The table lists the elastic constant C12 and maximum zone-centre phonon frequency without LO shift of 8 crystals of space group P-3m1. I calculated all values with SevenNet-l3i5 in SevenNet 0.13.0.

| crystal | C12 (GPa) | max. phonon at Γ, no LO shift (cm⁻¹) |
|---|---|---|
| KAgBr2 | 20 | 131 |
| CdSn2S3 | 54 | 246 |
| Al3Ni2Rh | 138 | 316 |
| Cd2HgF6 | 74 | 345 |
| Zr2RuN3 | 266 | 469 |
| TaNbC2 | 145 | 550 |
| Ti2NbN3 | 197 | 585 |
| Ti3Cr3Al2C4 | 139 | 664 |

The highest elastic constant C12 in the table belongs to Zr2RuN3 (266 GPa), the lowest to KAgBr2 (20 GPa). The maximum zone-centre phonon frequency without LO shift and the elastic constant C12 tend to move together in this set: crystals with a higher maximum zone-centre phonon frequency without LO shift usually have a higher elastic constant C12. The tendency does not hold for Ti3Cr3Al2C4 and Zr2RuN3. With 664 cm⁻¹ against 469 cm⁻¹, Ti3Cr3Al2C4 has the higher maximum zone-centre phonon frequency without LO shift, but its elastic constant C12, 139 GPa, is lower than that of Zr2RuN3, 266 GPa.